### Point defects in crystals that contain gallium compared by outward shift of the neighbours, maximum shift of a host atom and defect formation energy

Below are outward shift of the neighbours, maximum shift of a host atom and defect formation energy of 15 point defects in crystals that contain gallium, calculated with PBE using VASP.

| crystal | crystal structure | defect | mean outward shift of neighbours (Å) | max. shift of a host atom (Å) | defect formation energy (eV) |
|---|---|---|---|---|---|
| AlGaIn2As4 | Pmm2 | Al vacancy, cell of 31 atoms | -0.204 | 0.23 | 3.636 |
| GaP | zinc blende | P vacancy, cell of 31 atoms | -0.164 | 0.16 | 3.506 |
| AlGaInP3 | P3m1 | P vacancy (next to 3 Al and 1 Ga), cell of 35 atoms | -0.160 | 0.44 | 4.039 |
| AlGaSe3 | R-3 | Ga vacancy, cell of 29 atoms | -0.035 | 0.18 | 3.213 |
| GaCu6Pt | P4/mmm | Cu vacancy (next to 8 Cu and 4 Ga), cell of 31 atoms | -0.025 | 0.04 | 0.596 |
| GaNi6Sn | P-6m2 | Ni vacancy (site 1 of 2), cell of 23 atoms | -0.016 | 0.10 | 0.964 |
| Al3Ga2Sb2As3 | Cm | Al-on-Ga antisite (next to 3 As and 1 Sb), cell of 30 atoms | -0.008 | 0.01 | -0.211 |
| Nb4GaSe8 | F-43m | Ga-on-Nb antisite, cell of 26 atoms | 0.014 | 0.15 | 1.428 |
| Al2Ga2BP5 | R3m | P-on-Ga antisite (site 2 of 2), cell of 30 atoms | 0.026 | 0.22 | 2.560 |
| ScAl2GaO6 | R3 | Ga-on-Al antisite (site 1 of 2), cell of 40 atoms | 0.064 | 0.08 | 3.074 |
| AlGa3Sb2As2 | R3m | As-on-Ga antisite (next to 3 As and 1 Sb), cell of 32 atoms | 0.083 | 0.11 | 1.426 |
| Ga2SbAs | Pmm2 | Sb-on-As antisite (site 2 of 2), cell of 24 atoms | 0.122 | 0.13 | 0.427 |
| Ga2In3Sb2P3 | R3m | In-on-Ga antisite (site 1 of 2), cell of 30 atoms | 0.130 | 0.14 | -0.008 |
| GaInO3 | P6_3/mmc | In vacancy, cell of 29 atoms | 0.253 | 0.25 | 8.569 |
| Al2Ga3SbAs4 | R3m | Sb-on-Ga antisite (site 1 of 3), cell of 30 atoms | 0.259 | 0.30 | 2.127 |

Where the maximum shift of a host atom is larger, the defect formation energy is mostly higher as well. An exception: the In-on-Ga antisite in Ga2In3Sb2P3 has a larger maximum shift of a host atom than the Ga-on-Al antisite in ScAl2GaO6 (0.14 Å, 0.08 Å), and still its defect formation energy is lower (-0.008 eV, 3.074 eV). The Sb-on-Ga antisite in Al2Ga3SbAs4 is likewise an exception. Compared with the P vacancy in GaP, it has the larger maximum shift of a host atom (0.30 Å against 0.16 Å), while its defect formation energy (2.127 eV) is lower than that of the P vacancy in GaP (3.506 eV). Split the table: the 4 crystals that contain indium average 0.27 Å in maximum shift of a host atom, the others 0.13 Å. The P vacancy in AlGaInP3 tops the table in maximum shift of a host atom with 0.44 Å, while the Al-on-Ga antisite in Al3Ga2Sb2As3 sits at the bottom with 0.01 Å.